Crystals of space group I-4m2: elastic constant C13, mean nearest-neighbour distance and elastic constant C44

Here 16 crystals of space group I-4m2 are set side by side by their elastic constant C13, mean nearest-neighbour distance and elastic constant C44. Every value was computed with PET-OMat-S+D3(BJ) using UPET.

```
crystal	C13 (GPa)	mean nearest-neighbour distance (Å)	C44 (GPa)
Al2InAs2N	71	2.25	38.9
Al2InAsP2	59	2.42	49.6
Al2GaSbP2	55	2.43	45.6
AlIn2As2P	51	2.51	40.7
GaIn2As2P	49	2.52	38.6
MgCd4TeS4	49	2.55	19.0
Cd5TeSe4	42	2.67	19.6
Hg5TeSe4	41	2.70	19.6
Zn2HgTe2Se	41	2.60	27.6
Mg3TeSe2	40	2.61	17.9
ZnHg2Te3	37	2.74	21.9
Ga3In2Sb5	36	2.71	31.3
GaIn2Sb3	36	2.75	28.6
CdHg4Te5	36	2.83	20.6
Cd2HgTe3	34	2.83	15.7
Cs5SrCaP3	11	3.42	9.5
```

In most cases, the crystals with the larger mean nearest-neighbour distance turn out to be the ones with the lower elastic constant C13. Not every crystal follows suit. Although Cd5TeSe4 exceeds Zn2HgTe2Se in mean nearest-neighbour distance, with 2.67 Å against 2.60 Å, its elastic constant C13 of 42 GPa is higher than that of Zn2HgTe2Se, which is 41 GPa. Al2InAs2N has the smallest mean nearest-neighbour distance in the table (2.25 Å), and Cs5SrCaP3 the largest (3.42 Å).

It is worth keeping in mind that such calculations do not reveal whether every one of these crystals can be synthesised. Some are known only as theoretical structures.